ABINIT 10.8.3 calculations with PBEsol gave the electron–phonon coupling constant and lattice parameter a of the 6 crystals with the antifluorite structure in the table.

| crystal | electron–phonon coupling λ | a (Å) |
|---|---|---|
| Al2Au | 0.32 | 6.0012 |
| In2Pd | 0.34 | 6.3614 |
| In2Pt | 0.31 | 6.3790 |
| Mg2Zn | 0.30 | 6.3907 |
| In2Au | 0.40 | 6.5404 |
| Mg2Cd | 0.33 | 6.6700 |

Here the lattice parameter a gives no clear indication of the electron–phonon coupling constant. The largest lattice parameter a belongs to Mg2Cd, at 6.6700 Å, and the smallest lattice parameter a to Al2Au, at 6.0012 Å.